Crystals of space group Pmmm that contain oxygen compared by maximum zone-centre phonon frequency without LO shift and lattice parameter a

The table lists the maximum zone-centre phonon frequency without LO shift and lattice parameter a of 13 crystals of space group Pmmm that contain oxygen, all calculated with SevenNet-l3i5 in SevenNet.

```
crystal	max. phonon at Γ, no LO shift (cm⁻¹)	a (Å)
CaCuTeO	519.8	3.91
CaCuSeO	410.0	3.89
Zr3NbO8	618.9	3.63
CaCuSO	369.2	3.60
SiGePb2O8	732.5	3.13
NbVO4	712.6	3.09
HfTi2TaO8	766.0	3.07
Nb3VO8	580.1	3.05
WSi2PbO8	847.3	3.03
SiGeSn2O8	801.8	3.03
HfTi2SiO8	862.7	2.97
SiGe2PbO8	832.2	2.96
HfSiGe2O8	881.4	2.93
```

The highest maximum zone-centre phonon frequency without LO shift belongs to HfSiGe2O8, at 881.4 cm⁻¹, and the lowest maximum zone-centre phonon frequency without LO shift to CaCuSO, at 369.2 cm⁻¹. Lattice parameter a and maximum zone-centre phonon frequency without LO shift roughly move against each other: where the lattice parameter a is larger, the maximum zone-centre phonon frequency without LO shift is mostly lower. Compare SiGePb2O8 and Nb3VO8. The lattice parameter a of SiGePb2O8 is larger (3.13 Å against 3.05 Å), but its maximum zone-centre phonon frequency without LO shift is higher (732.5 cm⁻¹ against 580.1 cm⁻¹). A further case that does not fit is CaCuTeO against CaCuSO. Here CaCuTeO has the larger lattice parameter a, 3.91 Å to 3.60 Å, but its maximum zone-centre phonon frequency without LO shift is higher, 519.8 cm⁻¹ to 369.2 cm⁻¹. The series CaCuSO 369.2 cm⁻¹, CaCuSeO 410.0 cm⁻¹, CaCuTeO 519.8 cm⁻¹ shows the maximum zone-centre phonon frequency without LO shift rising at each step down the group. Split the table: the 3 crystals that contain calcium average 433.0 cm⁻¹ in maximum zone-centre phonon frequency without LO shift, the remaining ones 763.5 cm⁻¹. Zr3NbO8 and CaCuSO have nearly the same lattice parameter a, 3.63 Å and 3.60 Å, but clearly different maximum zone-centre phonon frequencies without LO shift, 618.9 cm⁻¹ and 369.2 cm⁻¹.